## Calculated layer spacing and effective hole mass of sheets that contain iodine

For 13 sheets that contain iodine, the layer spacing and effective hole mass were determined by calculation. The method was PBE+D3(BJ) and the code was VASP.

| crystal | form | layer spacing (Å) | hole mass (mₑ) |
|---|---|---|---|
| HfIN | 2 layers | 10.399 | 0.450 |
| BiSbS2I2 | 2 layers | 10.101 | 0.973 |
| Zn2PI | 3 layers | 7.114 | 0.178 |
| CuI | 4 layers | 7.107 | 0.495 |
| MgPb3I8 | 2 layers | 6.959 | 1.521 |
| BiI3 | 2 layers | 6.916 | 2.488 |
| BiTeI | 3 layers | 6.867 | 0.934 |
| SbI3 | 2 layers | 6.861 | 2.303 |
| CdI2 | 3 layers | 6.853 | 0.609 |
| LiAuI4 | 2 layers | 6.383 | 0.748 |
| ZrPI | 2 layers | 6.318 | 0.371 |
| SI2O6 | 2 layers | 4.213 | 0.841 |
| LiIO4 | 2 layers | 2.987 | 2.227 |

The largest effective hole mass in the table belongs to BiI3 (2.488 mₑ), and the smallest to Zn2PI (0.178 mₑ). Comparison of the layer spacing with the effective hole mass reveals no consistent trend across these crystals. BiI3 and CdI2 have nearly the same layer spacing (6.916 Å and 6.853 Å) but clearly different values of the effective hole mass (2.488 mₑ and 0.609 mₑ).